Crystals that contain tin, with effective electron mass and band gap

This table holds calculated effective electron mass and band gap for 6 crystals that contain tin. The method is vdW-DF-C09, and the program is SIESTA. The geometries come from an earlier relaxation with PBE, not from the method used for the values.

| crystal | structure | electron mass (mₑ) | band gap (eV) |
|---|---|---|---|
| SiGeSn2O8 | Pmmm | 0.2 | 0.67 |
| Ba4Zr2SnPbO12 | I4/mmm | 0.2 | 0.67 |
| Sr2ZrSnO6 | Amm2 | 0.3 | 2.09 |
| BaSc2SnO6 | R32 | 0.4 | 1.12 |
| Ba3Ti2SnO9 | Pmm2 | 0.7 | 1.74 |
| Si3SnO8 | R3m | 0.9 | 2.96 |

Crystals with a larger effective electron mass mostly have a larger band gap too. Sr2ZrSnO6 and BaSc2SnO6 are one counterexample. The effective electron mass of BaSc2SnO6 (0.4 mₑ) is larger than that of Sr2ZrSnO6 (0.3 mₑ), but the band gap of BaSc2SnO6 (1.12 eV) is smaller than that of Sr2ZrSnO6 (2.09 eV).